**Density and volume per atom of crystals of two elements**

The density and volume per atom given here for 10 crystals of two elements are calculated values, obtained with r2SCAN+SOC in the unnamed plane-wave code.

| crystal | density (g/cm³) | volume per atom (Å³) |
|---|---|---|
| KBr (rock salt) | 2.75 | 35.9 |
| InP (zinc blende) | 4.70 | 25.8 |
| BaTe (rock salt) | 4.99 | 44.0 |
| GaAs (zinc blende) | 5.28 | 22.7 |
| CdTe (zinc blende) | 5.65 | 35.3 |
| BaO (rock salt) | 5.98 | 21.3 |
| ZrO2 (P4_2/nmc) | 6.04 | 11.3 |
| CdF2 (fluorite) | 6.39 | 13.0 |
| In2O3 (R-3c) | 7.23 | 12.8 |
| GaN (rock salt) | 7.42 | 9.4 |

Among the crystals listed, BaTe has the largest volume per atom, at 44.0 Å³, and GaN the smallest, at 9.4 Å³. A larger volume per atom is in general accompanied by a lower density. The tendency is not followed by BaTe and KBr. Although the volume per atom of BaTe is larger (44.0 Å³ against 35.9 Å³), its density is higher than that of KBr (4.99 g/cm³ against 2.75 g/cm³). The greater density of BaTe relative to KBr is due to the higher mean atomic mass of BaTe, 132 u as opposed to 60 u, which more than offsets its larger volume per atom. Averaged over the 3 crystals that contain oxygen, the volume per atom is 15.1 Å³, compared with 26.6 Å³ for the rest of the table.